The table lists the work function and density of states near the Fermi level of 13 films with (111) faces. All values were calculated with PBE in GPAW 26.7.0. Structures come from an earlier relaxation with PBEsol.

```
crystal         crystal structure                     film  work function (eV)  DOS within 0.2 eV of the Fermi level (states/eV per atom)
Pd(111)                       fcc                   11.2 Å               5.225                                                      2.214
PdPt(111)                       –   9 Å, Pt at the surface               5.679                                                      2.058
W(111)                        bcc                    3.6 Å               4.234                                                      1.725
MgZr3(111)             Cu3Au type                    5.1 Å               3.956                                                      1.551
Ta(111)                         –  13 Å, Ta at the surface               3.786                                                      1.299
Nb(111)                         –   8 Å, Nb at the surface               3.778                                                      1.296
Fe(111)                       bcc                   10.5 Å               4.034                                                      1.159
TiZn3(111)             Cu3Au type                   11.1 Å               3.883                                                      0.803
FePd3(111)             Cu3Au type                    8.8 Å               4.966                                                      0.793
CoSi2(111)                      –   9 Å, Si at the surface               5.138                                                      0.694
Ni3Mo2Si4(111)                  –   9 Å, Mo at the surface               3.999                                                      0.619
HfAl3(111)             Cu3Au type                    7.0 Å               4.450                                                      0.465
NiSi2(111)               fluorite                   15.6 Å               4.569                                                      0.316
```

The density of states near the Fermi level spans from 0.316 states/eV per atom for NiSi2(111) to 2.214 states/eV per atom for Pd(111). Sorting by density of states near the Fermi level does not sort the work function in any clear way.

Split the table by whether the crystals contain silicon. The 3 that do have a mean density of states near the Fermi level of 0.543 states/eV per atom. The others have 1.336 states/eV per atom. The density of states near the Fermi level hardly separates TiZn3(111) (0.803 states/eV per atom) from FePd3(111) (0.793 states/eV per atom). The work function does, at 3.883 eV and 4.966 eV.